# Crystals that contain palladium, calculated bulk modulus, density and Young's modulus

For 10 crystals that contain palladium we have calculated the bulk modulus, density and Young's modulus with PBE, and the runs were done in the unnamed plane-wave code. The results are tabulated below. Calculations of this kind do not show whether all of these crystals can be made, and some exist only on paper.

```
crystal,bulk modulus (GPa),density (g/cm³),Young's modulus (GPa)
HfPdWSi (Pmmm),185.1,12.78,188.65
PdPt5Si3 (C2),198.4,13.65,177.19
NiPdSi2 (P2_1/m),158.9,6.71,173.85
ScPd3 (Cu3Au type),144.9,9.40,161.65
PdPtSiGe (Pmc2_1),142.5,10.42,150.37
MnPd2Sb (Pm-3m),119.8,9.41,66.53
Au3Pd (Cu3Au type),146.0,16.79,64.30
Pd2BiAs (P-6m2),101.6,10.00,38.93
PdPtF6 (R-3),26.1,5.99,19.32
CsKPdBr4 (Pmmm),9.1,3.51,11.97
```

For Young's modulus, the extremes are HfPdWSi at 188.65 GPa and CsKPdBr4 at 11.97 GPa, the former being the highest and the latter the lowest in the set. By and large, the bulk modulus rises with the Young's modulus. Crystals whose Young's modulus is higher tend to have a bulk modulus that is higher. It does not hold for PdPtSiGe against Au3Pd: Young's modulus 150.37 GPa against 64.30 GPa, but bulk modulus 142.5 GPa against 146.0 GPa, so the bulk modulus of PdPtSiGe is lower.